## Comparing point defects in crystals that contain lanthanum by distance to the site's neighbours and change in volume per atom

The table below lists the distance to the site's neighbours and change in volume per atom of 10 point defects in crystals that contain lanthanum, all calculated with PET-OMat-S in UPET 0.3.1.

| crystal | crystal structure | defect | mean distance to neighbours (Å) | change in volume (%) |
|---|---|---|---|---|
| LaAuO2 | P6_3/mmc | 12.5% Cd | 2.4344 | −1.282 |
| LaAlO3 | Imma | 25% Ca | 2.7035 | −1.182 |
| Sr2LaFeO6 | R-3 | Na-doped, cell of 30 atoms | 2.5647 | −1.149 |
| LaYAl2O6 | R32 | Si-doped, cell of 40 atoms | 1.8140 | −0.920 |
| LaGa2Pt3 | P6/mmm | 8.33% Al | 2.5822 | −0.101 |
| La3Pd3As4 | I-43d | 16.7% Zn | 2.8375 | −0.028 |
| LaMn2Ge2 | I4/mmm | Al-doped, cell of 25 atoms | 2.4749 | 0.478 |
| LaY2AlO6 | R3 | Bi-doped, cell of 30 atoms | 2.3858 | 0.880 |
| La2AlFeO6 | R-3 | Si-doped, cell of 40 atoms | 1.8203 | 0.926 |
| LaZnHg2 | Heusler | In-doped, cell of 32 atoms | 3.2416 | 1.053 |

A quick scan shows that the change in volume per atom ranges from −1.282 % for LaAuO2 with 12.5% Cd up to 1.053 % for In-doped LaZnHg2. A first guess might be that change in volume per atom and distance to the site's neighbours go together, but in this table they show no clear relation.